### Calculated volume per atom and Young's modulus for crystals of space group Cm that contain tellurium

Using UPET with PET-OMat-S+D3(BJ), we computed the volume per atom and Young's modulus of 8 crystals of space group Cm that contain tellurium. The results are listed in the table.

```
crystal        volume per atom (Å³)  Young's modulus (GPa)
GaIn5Te3Se3                   31.45                  33.51
In3Sb3Te8Se                   30.00                  35.45
Cd3HgTe2SeS                   30.72                  35.93
BiSb3Te4Se2                   30.44                  40.51
InBi2SbTeSe5                  28.33                  43.18
InBi2SbTe4Se2                 30.43                  44.14
BiSb3Te3S3                    28.03                  44.83
Ga3TlGe4Te4                   28.61                  49.67
```

Of all the crystals in the table, GaIn5Te3Se3 had the largest volume per atom (31.45 Å³), and BiSb3Te3S3 had the smallest volume per atom (28.03 Å³). When the crystals were compared, those with a larger volume per atom mostly had a lower Young's modulus. BiSb3Te4Se2 and In3Sb3Te8Se went against this. With 30.44 Å³, BiSb3Te4Se2 had a larger volume per atom than In3Sb3Te8Se, which had 30.00 Å³. Even so, the Young's modulus of BiSb3Te4Se2, 40.51 GPa, was higher than that of In3Sb3Te8Se, 35.45 GPa.